Results for point defects in crystals that contain molybdenum: distance to the site's neighbours and change in volume per atom

For 11 point defects in crystals that contain molybdenum, we calculated the distance to the site's neighbours and change in volume per atom with PET-MAD-S 1.6, using UPET. The results are collected in the table.

```
crystal   crystal structure                      defect  mean distance to neighbours (Å)  change in volume (%)
MoSiC2                 P3m1   N-doped, cell of 48 atoms                            1.992                  −0.4
MoB2                 P6/mmm  Al-doped, cell of 24 atoms                            2.013                   6.8
Ti2Mo2CN              I-4m2   B-doped, cell of 30 atoms                            2.150                   1.3
MoN                  P6_3mc                     12.5% B                            2.195                   2.0
WMo3C4                P-6m2   O-doped, cell of 24 atoms                            2.213                  −0.4
Ta2Mo3C5              P-6m2                       20% O                            2.275                   0.1
NiMoP                 P-62m                    11.1% As                            2.285                   1.2
Mo5B6                  Cmmm                       20% V                            2.294                  −2.5
Mo5Si3               I4/mcm                    16.7% In                            2.691                   4.5
WMoSb2P2                 Cm                      25% Te                            2.714                   0.6
HfMoSi                 Pnma                      25% Al                            2.743                   1.9
```

For these crystals, knowing the change in volume per atom tells you little about the distance to the site's neighbours. On average, the distance to the site's neighbours is 2.157 Å for the 4 crystals that contain carbon. For the remaining crystals it is 2.419 Å. The distance to the site's neighbours ranges from 1.992 Å for N-doped MoSiC2 to 2.743 Å for HfMoSi with 25% Al.